The workflow computed densities for 10 crystals of space group P-3m1 that contain platinum. It used PBE as the method and VASP 6.6.1 as the program. The results are collected in the following table. Mean atomic masses are taken from the chemical formulas. They are not outputs of the calculations.

```
crystal   mean atomic mass (u)  density (g/cm³)
Pt3Bi2                   200.6             14.6
NiCu3Pt2                 106.6             13.3
Pt2Ge3                   121.6             11.0
NiPtSn2                  122.8             10.6
FePtSe2                  102.2              9.4
TiAl3Pt2                  86.5              9.1
Al3CuPt                   67.9              7.1
Ni2PtSi6                  53.4              6.1
Li2PtC2                   46.6              5.7
Cs2PtC2                   97.0              5.3
```

- In this table, a higher mean atomic mass tends to go with a higher density. The tendency has exceptions.
- NiPtSn2 and NiCu3Pt2 are an example of an exception. Although the mean atomic mass of NiPtSn2 is higher, at 122.8 u against 106.6 u, its density is lower, at 10.6 g/cm³ against 13.3 g/cm³.
- More room per atom explains why NiPtSn2 is less dense than NiCu3Pt2. The volume per atom is 19.19 Å³ for NiPtSn2 and 13.31 Å³ for NiCu3Pt2. This outweighs the heavier atoms of NiPtSn2.
- Of all crystals in the table, Pt3Bi2 has the highest density, with 14.6 g/cm³. Cs2PtC2 has the lowest, with 5.3 g/cm³.